Using PBEsol calculations run in VASP, the density of states near the Fermi level, work function and surface energy were determined for 11 films with (110) faces. The results are shown below.

\begin{tabular}{lrrrrr}
\hline
crystal & crystal structure & film & DOS within 0.2 eV of the Fermi level (states/eV per atom) & work function (eV) & surface energy (J/m²) \\
\hline
LaH2(110) & fluorite & 7.9 Å & 0.31 & 1.893 & 0.951 \\
W6Mo(110) & C2/m & 8.7 Å & 0.78 & 4.649 & 3.794 \\
Fe3Sn(110) & Fm-3m & 8.4 Å & 0.93 & 4.597 & 1.724 \\
Zr2HfN3(110) & I4/mmm & 4.5 Å & 0.45 & 2.598 & 1.678 \\
ScCoSn(110) & Fmmm & 9.1 Å & 0.82 & 3.560 & 1.161 \\
Ni3Sn4(110) & C2/m & 3.8 Å & 0.74 & 4.443 & 1.252 \\
MnGa(110) & P4/mmm & 15.1 Å & 0.61 & 4.632 & 1.728 \\
Ta2CoRu(110) & P4/mmm & 6.4 Å & 0.82 & 4.565 & 2.414 \\
Co3IrRu(110) & I4mm & 5.5 Å & 1.64 & 5.064 & 3.092 \\
FeB(110) & I4\_1/amd & 6.2 Å & 0.62 & 5.266 & 2.566 \\
TiCo(110) & CsCl type & 10.4 Å & 0.90 & 4.145 & 1.987 \\
\hline
\end{tabular}

Sorting the crystals by work function reveals a general tendency for the surface energy to be higher where the work function is larger. The trend does not hold for every pair. For Fe3Sn(110) the work function is 4.597 eV, larger than the 4.145 eV of TiCo(110), but the surface energy of Fe3Sn(110) is 1.724 J/m², which is lower than the 1.987 J/m² found for TiCo(110). Likewise, MnGa(110) does not follow the tendency when set beside Ta2CoRu(110). Its work function of 4.632 eV is larger than the 4.565 eV of Ta2CoRu(110), while its surface energy, at 1.728 J/m², is lower than the 2.414 J/m² of Ta2CoRu(110). Separating the table into the 3 crystals that contain tin and the rest gives mean values of the surface energy of 1.379 J/m² and 2.276 J/m² respectively.